**Computed volume per atom and band gap of crystals of space group Pm**

Calculations with LDA in GPAW supplied the volume per atom and band gap shown here for 10 crystals of space group Pm.

```
crystal      volume per atom (Å³)  band gap (eV)
Pt8Si5Ge3                   15.12            0.0
Ti3NiSi4                    13.46            0.0
ZrHf3Pb4S12                 22.10            0.9
Cu4AgAuSn4                  17.61            0.0
Si3GeSnC3                   13.61            0.0
Zr3HfPb4S12                 22.19            0.9
Ga3AlAs4                    22.33            0.6
Si3Ge4C                     18.21            0.0
TaSiC2                      11.83            0.0
Cu3Ag3Sn2                   15.50            0.0
```

Ga3AlAs4 has the largest volume per atom in the table, at 22.33 Å³, and TaSiC2 the smallest, at 11.83 Å³. Across the table, volume per atom mostly increases along with band gap, so a larger band gap tends to mean a larger volume per atom. Consider ZrHf3Pb4S12 and Ga3AlAs4. Although the band gap of ZrHf3Pb4S12 is larger (0.9 eV against 0.6 eV), its volume per atom is smaller: 22.10 Å³ against 22.33 Å³. Splitting the table, the 5 crystals that contain silicon average 14.45 Å³ in volume per atom, while the others average 19.95 Å³. Measured band gaps are usually larger than those calculated with LDA. Calculations like these say nothing about whether all the crystals can be made. Some of them exist only on paper.